Calculated defect formation energy and gap between filled and empty levels of point defects in crystals that contain magnesium

For 13 point defects in crystals that contain magnesium, we calculated the defect formation energy and gap between filled and empty levels with LDA, using Quantum ESPRESSO, and the results are collected in the table below.

```
crystal      crystal structure                                                                         defect  defect formation energy (eV)  gap between filled and empty levels (eV)
MgO                  rock salt                                              Li interstitial, cell of 55 atoms                         5.194                                      0.00
MgGa2O4                 spinel                                               H interstitial, cell of 29 atoms                         2.720                                      0.00
MgZnCd4Se6                  Pm                                               H interstitial, cell of 25 atoms                         1.709                                      0.00
MgGaInO4                   R3m                                              Ga interstitial, cell of 29 atoms                         4.603                                      0.00
MgO2                      Pa-3                                              Li interstitial, cell of 25 atoms                         1.536                                      0.00
Mg2AlGa3O8                Imm2                                     Ga vacancy (6-fold site), cell of 27 atoms                         9.841                                      0.00
MgGeN2                  Pna2_1                                      N vacancy (site 1 of 2), cell of 31 atoms                         3.743                                      0.02
MgZnCdHgTe4                I-4                                            Zn-on-Mg antisite, cell of 32 atoms                         0.938                                      0.59
MgZn2CdO4                 P3m1                                            Zn-on-Cd antisite, cell of 32 atoms                        -1.176                                      0.70
MgHgSe2                   P3m1                           Se vacancy (next to 3 Hg and 1 Mg), cell of 35 atoms                         1.783                                      0.85
CaMg3O8                    R-3                                            Ca-on-Mg antisite, cell of 24 atoms                        -0.331                                      3.13
Mg2ZnO3                  P-3m1  Mg-on-Zn antisite, +1.2% biaxial strain in the (0001) plane, cell of 24 atoms                        -2.995                                      3.48
Mg2SiGeN4                   Pc                                            Si-on-Ge antisite, cell of 32 atoms                        -2.520                                      3.65
```

There is a broad tendency for the gap between filled and empty levels to be smaller in crystals whose defect formation energy is higher. An exception is the N vacancy in MgGeN2: its defect formation energy is higher than that of the Li interstitial in MgO2 (3.743 eV against 1.536 eV), yet its gap between filled and empty levels is larger (0.02 eV against 0.00 eV). The Se vacancy in MgHgSe2 and the Zn-on-Mg antisite in MgZnCdHgTe4 likewise do not follow the pattern: with a defect formation energy of 1.783 eV, the Se vacancy in MgHgSe2 lies above the Zn-on-Mg antisite in MgZnCdHgTe4 at 0.938 eV, but the gap between filled and empty levels of the Se vacancy in MgHgSe2, 0.85 eV, is larger than the 0.59 eV found for the Zn-on-Mg antisite in MgZnCdHgTe4.